# Density and minimum direct gap calculated for crystals of space group I4_1/amd

Calculated values of density and minimum direct gap are given below for 8 crystals of space group I4_1/amd. All were obtained with PBEsol using GPAW.

```
crystal  density (g/cm³)  minimum direct gap (eV)
YPO4                 4.3                     6.04
YAsO4                4.8                     3.83
LuAsO4               6.9                     3.64
HfTiO4               6.6                     3.60
SrCu2O2              5.7                     1.74
HfTiS4               4.5                     1.23
HfTiSe4              6.0                     0.85
Si2Ge                3.4                     0.37
```

The values in the table give no indication of a clear link between the minimum direct gap and the density.